This entry records mean nearest-neighbour distance, density of states near the Fermi level and work function for 11 films that contain aluminium. None of the values are measured: each comes from a PBEsol calculation in VASP.

```
crystal,crystal structure,film,mean nearest-neighbour distance (Å),DOS within 0.2 eV of the Fermi level (states/eV per atom),work function (eV)
TiAlCo(001),–,"8 Å, Ti at the surface",2.51,1.166,3.8
AlWMo(100),I4mm,4.8 Å,2.57,1.002,4.0
NbAlNi2(110),Heusler,8.4 Å,2.46,0.799,4.4
TiNbAlC(11-20),P-3m1,7.7 Å,2.24,0.662,3.5
V2AlC(11-20),P6_3/mmc,5.8 Å,2.12,0.598,4.0
AlNi(110),–,"12 Å, Al at the surface",2.45,0.474,4.8
MgAl(10-10),R-3m,7.0 Å,2.84,0.469,3.8
Al3Ir(010),C2/m,8.7 Å,2.57,0.453,4.4
Al2CuIr(110),P4/mmm,6.3 Å,2.54,0.418,4.8
AlCu3(100),Pmmn,8.3 Å,2.53,0.382,4.9
Al3Pt2(10-10),–,"11 Å, Al at the surface",2.48,0.287,4.8
```

The highest density of states near the Fermi level in the table belongs to TiAlCo(001) (1.166 states/eV per atom), and the lowest to Al3Pt2(10-10) (0.287 states/eV per atom). Where the work function is larger, the density of states near the Fermi level is mostly lower, though not in every case. NbAlNi2(110) goes against this: its work function is larger than that of MgAl(10-10) (4.4 eV against 3.8 eV), yet its density of states near the Fermi level is higher (0.799 states/eV per atom against 0.469 states/eV per atom). AlWMo(100) and TiNbAlC(11-20) also break the pattern. Although AlWMo(100) has a larger work function than TiNbAlC(11-20) (4.0 eV and 3.5 eV respectively), its density of states near the Fermi level is higher: 1.002 states/eV per atom, compared with 0.662 states/eV per atom.